This table gives 9 crystals of three elements with their band gaps, calculated in Quantum ESPRESSO with LDA. The input structures are r2SCAN+D3(BJ) relaxed structures. The mean atomic mass column comes from the formula, not from the calculations.

| crystal | structure | band gap (eV) | mean atomic mass (u) |
|---|---|---|---|
| W2SeS3 | Pmm2 | 0.91 | 90.47 |
| ReWS4 | Cm | 0.00 | 83.05 |
| Ti4Te5S3 | Cm | 0.00 | 77.14 |
| Zr2Se3S | Cm | 0.34 | 75.24 |
| NbCl3O | P4_2/mnm | 2.36 | 43.05 |
| Mg2SO4 | P2/c | 0.78 | 20.67 |
| ScB5N6 | P-62m | 2.19 | 15.25 |
| AlHO2 | Cmc2_1 | 5.42 | 15.00 |
| Mg3H4O5 | P-3m1 | 4.03 | 13.08 |

Crystals with a higher mean atomic mass mostly have a smaller band gap, with some exceptions. Compare W2SeS3 and Ti4Te5S3. W2SeS3 has a higher mean atomic mass (90.47 u vs 77.14 u), but its band gap is larger: 0.91 eV vs 0.00 eV. The 5 crystals that contain sulfur have a mean band gap of 0.41 eV, the rest 3.50 eV. ScB5N6 and AlHO2 differ little in mean atomic mass, 15.25 u against 15.00 u, yet clearly in band gap, 2.19 eV against 5.42 eV. Band gaps from LDA are usually smaller than measured ones.